**Calculated change in volume per atom and distance to the site's neighbours of point defects in crystals that contain antimony**

The entries in the table are the change in volume per atom and distance to the site's neighbours of 7 point defects in crystals that contain antimony, computed with vdW-DF-cx in SIESTA 5.4.2.

```
crystal    crystal structure                                              defect  change in volume (%)  mean distance to neighbours (Å)
Li2RuSb2                Cmcm                                              25% Sn                 -0.39                           3.1064
In2SbP                  Pmm2                                            12.5% Te                  0.97                           2.9126
Sb                      R-3m                                            6.25% Ge                 -2.04                           2.8136
Al4GaSb5                Imm2                                              20% Te                  1.30                           2.7536
SrCu2Sb2              P4/nmm                                              25% Bi                  2.18                           2.7239
Al3InSb4               P-43m                                            6.25% Ge                 -1.30                           2.5378
In4Sb2AsP                R3m  6.25% Si, −0.5% biaxial strain in the (0001) plane                 -1.07                           2.4965
```

No clear trend links the change in volume per atom to the distance to the site's neighbours among the entries listed. The change in volume per atom ranges from -2.04 % for Sb with 6.25% Ge to 2.18 % for SrCu2Sb2 with 25% Bi.